# Computed Poisson's ratio, bulk modulus and mean nearest-neighbour distance of selected crystals of three elements

The table lists the Poisson's ratio, bulk modulus and mean nearest-neighbour distance of 9 crystals of three elements, calculated with MACE-MPA-0 in MACE 0.3.16. The column for mean atomic mass is derived from the formula and does not depend on the calculations.

```json
[
  {"crystal": "AlIn3Se4", "structure": "Pm-3m", "Poisson's ratio": 0.2672, "bulk modulus (GPa)": 33, "mean nearest-neighbour distance (Å)": 2.918, "mean atomic mass (u)": 85.9},
  {"crystal": "Ga3In2Sb5", "structure": "R3m", "Poisson's ratio": 0.2954, "bulk modulus (GPa)": 45, "mean nearest-neighbour distance (Å)": 2.731, "mean atomic mass (u)": 104.8},
  {"crystal": "Zn4Bi3Sb", "structure": "P-6m2", "Poisson's ratio": 0.4163, "bulk modulus (GPa)": 50, "mean nearest-neighbour distance (Å)": 2.789, "mean atomic mass (u)": 126.3},
  {"crystal": "MgZnSe2", "structure": "R3m", "Poisson's ratio": 0.3202, "bulk modulus (GPa)": 51, "mean nearest-neighbour distance (Å)": 2.520, "mean atomic mass (u)": 61.9},
  {"crystal": "AlGaSe3", "structure": "R32", "Poisson's ratio": 0.3450, "bulk modulus (GPa)": 67, "mean nearest-neighbour distance (Å)": 2.547, "mean atomic mass (u)": 66.7},
  {"crystal": "Al2Ni3Cu", "structure": "P4/mmm", "Poisson's ratio": 0.3472, "bulk modulus (GPa)": 162, "mean nearest-neighbour distance (Å)": 2.467, "mean atomic mass (u)": 48.9},
  {"crystal": "Zr3Hf2N5", "structure": "C2/m", "Poisson's ratio": 0.2855, "bulk modulus (GPa)": 260, "mean nearest-neighbour distance (Å)": 2.260, "mean atomic mass (u)": 70.1},
  {"crystal": "TiTaN2", "structure": "R-3m", "Poisson's ratio": 0.3338, "bulk modulus (GPa)": 270, "mean nearest-neighbour distance (Å)": 2.147, "mean atomic mass (u)": 64.2},
  {"crystal": "W2MoSi6", "structure": "C222", "Poisson's ratio": 0.2436, "bulk modulus (GPa)": 303, "mean nearest-neighbour distance (Å)": 2.546, "mean atomic mass (u)": 70.2}
]
```

No clear relation between mean atomic mass and Poisson's ratio is apparent in this table. Among the entries, the highest Poisson's ratio belongs to Zn4Bi3Sb, at 0.4163, and the lowest to W2MoSi6, at 0.2436.